Calculated values (PBE, the unnamed code) of the band gap and Young's modulus for 10 crystals of space group C2/m follow. With PBE, calculated band gaps tend to fall below measured values. These results say nothing about whether all the crystals can be made, and some are purely hypothetical.

```
crystal     band gap (eV)  Young's modulus (GPa)
Li3Al2GaO6           4.96                    216
Al2O3                4.46                    257
Cd2P2O7              2.90                    102
Cd2As2O7             1.69                     82
NaLi2Bi3S6           1.45                     57
Sc3Ga2N5             1.17                    293
Sc4Al3InN8           1.07                    335
Cd2Sb2O7             0.86                     62
Zr2PtSnS8            0.58                     56
NbMo3N4              0.00                    517
```

Young's modulus ranges from 56 GPa for Zr2PtSnS8 to 517 GPa for NbMo3N4. Band gap does not follow Young's modulus in any clear way across these crystals. Mean Young's modulus: 382 GPa for the 3 crystals that contain nitrogen, 119 GPa for the rest.